# Computed surface energy and mean nearest-neighbour distance of films that contain hafnium

Computed values of the surface energy and mean nearest-neighbour distance are given for 8 films that contain hafnium. We used MACE-MPA-0 within MACE.

```
crystal	crystal structure	film	surface energy (J/m²)	mean nearest-neighbour distance (Å)
ZrHfSe4(11-20)	R-3m	9.9 Å	-0.08	2.623
HfTiO4(100)	I-4m2	7.8 Å	0.65	1.919
HfVO4(110)	I4_1md	4.7 Å	0.84	1.857
HfTiN2(110)	P4/mmm	8.7 Å	1.27	2.136
ZrHfTiN3(010)	Imm2	4.5 Å	1.36	2.157
Hf2N2O(100)	C2/m	17.7 Å	1.55	2.104
HfO2(010)	Pca2_1	15.2 Å	1.64	2.075
Hf2Ti2NbC5(010)	Imm2	6.7 Å	2.00	2.197
```

The mean nearest-neighbour distance spans from 1.857 Å for HfVO4(110) to 2.623 Å for ZrHfSe4(11-20). The table gives no clear link between the surface energy and the mean nearest-neighbour distance.